# Crystals of 5 elements: density and mean nearest-neighbour distance

For 15 crystals of 5 elements, the density and mean nearest-neighbour distance were calculated with PET-OMAD-S using UPET. The results are collected in the following table. The mean atomic mass listed in the table is not a calculated result. It follows directly from the chemical formula.

```
crystal         structure  density (g/cm³)  mean atomic mass (u)  mean nearest-neighbour distance (Å)
CoPdPt2Si2Ge2        I4mm             11.1                  94.6                               2.4217
Zr3HfNb2C3N3         P31m              8.5                  59.7                               2.2334
Ti2TaNbSi2Ge2        Pmm2              7.7                  71.4                               2.5564
BaSrHfSnO6          F-43m              7.4                  61.8                               2.2231
Cd2Bi2S4IBr            Cm              6.5                  97.8                               2.6481
Ti2TaNbMo2Si12         C2              6.0                  49.9                               2.5280
SrTiNbSnO6          F-43m              5.9                  44.3                               2.1354
Zn2Pb2Te2SeS         P3m1              5.9                 113.9                               2.5735
Zn2Cu4GeSnSe8          C2              5.7                  75.5                               2.3998
SrCaZrTiO6          P-42c              4.9                  36.3                               2.0832
Cs2InAgBr3Cl3        Cmcm              4.5                  83.5                               2.8182
Al2GaIn3As3P3          Cm              4.5                  65.5                               2.4715
CsRbZrI3Br3            C2              4.5                 103.3                               2.9154
KNaY4Cu2S8           Amm2              3.9                  50.1                               2.5434
ZnCdC4S4N4            I-4              2.4                  29.3                               1.4590
```

The largest mean nearest-neighbour distance in the table belongs to CsRbZrI3Br3, at 2.9154 Å. The smallest belongs to ZnCdC4S4N4, at 1.4590 Å. On the whole, the mean atomic mass is higher where the mean nearest-neighbour distance is larger, though the tendency is not strict.

The tendency does not hold for KNaY4Cu2S8 and Zn2Cu4GeSnSe8. Although the mean nearest-neighbour distance of KNaY4Cu2S8 is larger (2.5434 Å, compared with 2.3998 Å), its mean atomic mass of 50.1 u is lower than the 75.5 u of Zn2Cu4GeSnSe8. With values of 2.5735 Å and 2.5434 Å, Zn2Pb2Te2SeS and KNaY4Cu2S8 hardly differ in mean nearest-neighbour distance. Their mean atomic mass, however, is 113.9 u and 50.1 u respectively.